### Values of maximum gap near the Fermi level and defect formation energy across point defects in crystals that contain fluorine

What follows are 11 point defects in crystals that contain fluorine with their maximum gap near the Fermi level and defect formation energy. Every value comes from our own r2SCAN calculations in VASP.

| crystal | crystal structure | defect | max. gap near the Fermi level (eV) | defect formation energy (eV) |
|---|---|---|---|---|
| BaAlBO3F2 | P-62c | Al vacancy, cell of 47 atoms | 5.65 | 12.87 |
| Ba3CaCl4F4 | I4mm | Ba vacancy (site 1 of 2), cell of 23 atoms | 3.11 | 10.21 |
| MgZn3F8 | Immm | Zn vacancy (site 1 of 2), cell of 35 atoms | 5.18 | 8.97 |
| ThNa2F6 | P-62m | Na vacancy, cell of 26 atoms | 7.33 | 7.23 |
| InBF4 | Pnma | F vacancy (site 2 of 3), cell of 23 atoms | 1.98 | 6.06 |
| K2PO3F | Pnma | K vacancy (8-fold site), cell of 27 atoms | 5.39 | 5.16 |
| KMgF3 | cubic perovskite | Li interstitial, cell of 41 atoms | 8.19 | 3.76 |
| RbZnF3 | cubic perovskite | H interstitial, cell of 36 atoms | 4.42 | 3.73 |
| SrF2 | fluorite | Li interstitial, cell of 25 atoms | 7.25 | 2.83 |
| RbNaF2 | R-3m | Na interstitial, cell of 29 atoms | 6.45 | 2.64 |
| MoBiF6 | R-3 | Bi vacancy, cell of 31 atoms | 0.83 | 2.09 |

The highest defect formation energy belongs to the Al vacancy in BaAlBO3F2, with 12.87 eV, and the lowest defect formation energy to the Bi vacancy in MoBiF6, with 2.09 eV. We see no clear connection between the maximum gap near the Fermi level and the defect formation energy in these crystals. The Na vacancy in ThNa2F6 and the Li interstitial in SrF2 have nearly the same maximum gap near the Fermi level, 7.33 eV and 7.25 eV, but clearly different values of the defect formation energy, 7.23 eV and 2.83 eV.

Defects are neutral throughout, and each energy is for atoms exchanged with the pure elements.